A table of mean nearest-neighbour distance and formation energy for crystals of space group I4/mmm

This table collects calculated mean nearest-neighbour distance and formation energy for 14 crystals of space group I4/mmm, obtained with PBE in VASP.

\begin{tabular}{lrr}
\hline
crystal & mean nearest-neighbour distance (Å) & formation energy (eV/atom) \\
\hline
Ba2Sc2CuO6 & 2.0706 & -2.40 \\
YSc2N3 & 2.2331 & -1.79 \\
CrReW2O12 & 1.8637 & -1.78 \\
HfNb2CN2 & 2.2233 & -1.05 \\
BaCaAs & 3.0653 & -0.75 \\
Ti2TaNbAl4Ru8 & 2.6523 & -0.72 \\
BaTiSb2 & 3.0783 & -0.63 \\
ZnPb2Se3 & 2.6636 & -0.45 \\
Ta3NbAl4 & 2.8319 & -0.24 \\
Al2AgS4 & 2.2499 & -0.04 \\
CoNi2Pd & 2.5767 & 0.04 \\
CaCdAg4I2N2 & 2.5157 & 0.05 \\
Al2In & 2.9127 & 0.13 \\
Ag2PdH4 & 1.8632 & 0.18 \\
\hline
\end{tabular}

- The formation energy ranges from −2.40 eV/atom for Ba2Sc2CuO6 to 0.18 eV/atom for Ag2PdH4.
- For these crystals, knowing the mean nearest-neighbour distance says little about the formation energy.
- Although CrReW2O12 and Ag2PdH4 are close in mean nearest-neighbour distance (1.8637 Å against 1.8632 Å), their formation energies are clearly apart: −1.78 eV/atom for CrReW2O12 and 0.18 eV/atom for Ag2PdH4.